### Point defects in crystals that contain tellurium compared by distance to the site's neighbours and change in volume per atom

Here we compare 8 point defects in crystals that contain tellurium by their distance to the site's neighbours and change in volume per atom. The values are not measured but calculated, with PET-OMat-S+D3(BJ) in UPET 0.3.1.

```
crystal,crystal structure,defect,mean distance to neighbours (Å),change in volume (%)
ZnCdTe2,P3m1,25% As,2.54,-6.49
BiTeCl,P6_3mc,"S-doped, cell of 24 atoms",2.83,-1.80
Mg4Te3S,P3m1,"As-doped, cell of 32 atoms",2.49,-1.24
HgTe,zinc blende,"Si-doped, cell of 54 atoms",2.47,-1.01
In4TeSeS2,R3m,"Sb-doped, cell of 32 atoms",2.82,-0.73
MoTeS,P6_3mc,12.5% N,2.01,-0.70
In2GeTe,I-42d,"Sn-doped, cell of 32 atoms",2.77,1.26
Al2CdTe4,I-4,"Pb-doped, cell of 35 atoms",3.01,2.14
```

The distance to the site's neighbours and the change in volume per atom of these crystals do not appear to be related in any clear way. The mean distance to the site's neighbours is 2.44 Å for the 3 crystals that contain sulfur and 2.72 Å for the rest of the table. The largest distance to the site's neighbours in the table belongs to Pb-doped Al2CdTe4, at 3.01 Å, and the smallest to MoTeS with 12.5% N, at 2.01 Å.